# Copper interstitials compared by maximum shift of a host atom and defect formation energy

Each row of the table belongs to one of 13 copper interstitials and shows its maximum shift of a host atom and defect formation energy, as SevenNet calculates them with SevenNet-l3i5+D3(BJ).

| crystal | crystal structure | defect | max. shift of a host atom (Å) | defect formation energy (eV) |
|---|---|---|---|---|
| Ta2O5 | Pbam | Cu interstitial, cell of 29 atoms | 0.2 | 1.61 |
| SiGeN2O | Cm | Cu interstitial, cell of 31 atoms | 0.2 | 1.75 |
| YSc2In2N5 | R-3m | Cu interstitial, cell of 31 atoms | 0.6 | 3.83 |
| ScNbPb2O6 | Amm2 | Cu interstitial, cell of 31 atoms | 0.7 | 2.08 |
| Si2GeN4 | P2_1/m | Cu interstitial, cell of 29 atoms | 0.2 | 2.05 |
| ZnSiN2 | R3m | Cu interstitial, cell of 29 atoms | 0.2 | 3.33 |
| Si4SnC5 | Cm | Cu interstitial, cell of 31 atoms | 0.2 | 3.07 |
| TeSe | P3_221 | Cu interstitial, cell of 25 atoms | 1.2 | 0.14 |
| SnSiO4 | C222_1 | Cu interstitial, cell of 25 atoms | 0.2 | 1.38 |
| Se | P3_121 | Cu interstitial, cell of 28 atoms | 0.5 | 0.41 |
| Ge3N4 | P6_3/m | Cu interstitial, cell of 29 atoms | 0.4 | 2.10 |
| BiAsO4 | I4_1/a | Cu interstitial, cell of 25 atoms | 0.2 | 2.86 |
| Cd5Te4S | R3m | Cu interstitial, cell of 31 atoms | 0.2 | 1.00 |

In this table, the maximum shift of a host atom and the defect formation energy show no clear relation. Of all entries, the Cu interstitial in YSc2In2N5 has the highest defect formation energy, at 3.83 eV, and the Cu interstitial in TeSe the lowest defect formation energy, at 0.14 eV.

The defect energies refer to neutral defects, with atoms exchanged with the pure elements.